Band gap and volume per atom across a set of crystals that contain calcium

We calculated the band gap and volume per atom of 8 crystals that contain calcium with PBEsol+U, using VASP. The results are shown in the table below. Unlike the other columns, the mean atomic mass needs no calculation of this kind. We can work it out from the formula alone.

```
crystal    structure  band gap (eV)  mean atomic mass (u)  volume per atom (Å³)
CaBe3O4        I-42m          4.942                 16.39                 8.642
CaCoF4          Cmmm          2.988                 29.17                13.420
Ca2TiSnO6     P4/mmm          2.366                 34.27                12.402
CaTiSb2S6         R3          0.678                 52.38                22.933
CaY2CrO6         R-3          0.000                 36.59                12.575
SrCa          P4/mmm          0.000                 63.85                46.108
CaLa2CrO6        R-3          0.000                 46.59                12.993
CaMoN2      P6_3/mmc          0.000                 41.01                11.045
```

In this table, a higher mean atomic mass mostly comes with a larger volume per atom. We should read this as a tendency, since not every pair of crystals follows it. One exception is given by CaMoN2 and CaCoF4, with values of mean atomic mass of 41.01 u and 29.17 u and values of volume per atom of 11.045 Å³ and 13.420 Å³. Here the crystal with the higher mean atomic mass, CaMoN2, has the smaller volume per atom. The volume per atom spans a range from 8.642 Å³ for CaBe3O4 up to 46.108 Å³ for SrCa. These are the smallest and largest values in the table.